The table below lists density and minimum optical phonon frequency for 19 crystals that contain germanium. All values were calculated with PET-OMAD-S in UPET 0.3.1.

\begin{tabular}{lrrr}
\hline
crystal & structure & density (g/cm³) & min. optical phonon at Γ (cm⁻¹) \\
\hline
TiTa2NbGe4 & I-4m2 & 9.5 & -103.5 \\
Mg2GePBr3 & P4/mmm & 4.1 & -96.7 \\
TaGe2Pb & Pmm2 & 8.8 & -78.1 \\
Hf4Si3Ge & P2/m & 10.3 & -71.2 \\
Be2CdGe2 & P4/nmm & 6.0 & -54.6 \\
In2Cu3Ge & Amm2 & 8.4 & -50.2 \\
Ge3SnTe4 & C2/m & 6.5 & -48.3 \\
Ca2Ge2Te3Se3 & Cm & 5.1 & -44.8 \\
ZrSi5Ge6 & C2 & 4.1 & 25.4 \\
La2AlPtGe2 & Imm2 & 7.8 & 33.2 \\
Si3Ge2Sn & P3m1 & 4.2 & 46.0 \\
Ge3C & Cm & 5.7 & 59.2 \\
Si3Ge & P2/m & 3.2 & 68.2 \\
Ta2W2Si3Ge & Pmm2 & 12.0 & 72.6 \\
TaPdGe & P4/nmm & 12.1 & 76.2 \\
CdGeN2 & P3m1 & 6.6 & 84.1 \\
NbWSiGe & Pmm2 & 10.0 & 84.2 \\
Si2GeSnC2 & Cm & 5.0 & 115.3 \\
GeO2 & P4\_2/mnm & 6.1 & 125.3 \\
\hline
\end{tabular}

Sorting by density doesn't bring the minimum optical phonon frequency into any clear order. Similar density doesn't mean similar minimum optical phonon frequency here. Ge3SnTe4 and CdGeN2 have 6.5 g/cm³ and 6.6 g/cm³ for the first, and −48.3 cm⁻¹ and 84.1 cm⁻¹ for the second. GeO2 comes out with the highest minimum optical phonon frequency, 125.3 cm⁻¹. At the other end is TiTa2NbGe4, with −103.5 cm⁻¹. Please read the negative entries in the phonon table as imaginary frequencies. Each of them shows that the structure is not stable in this form.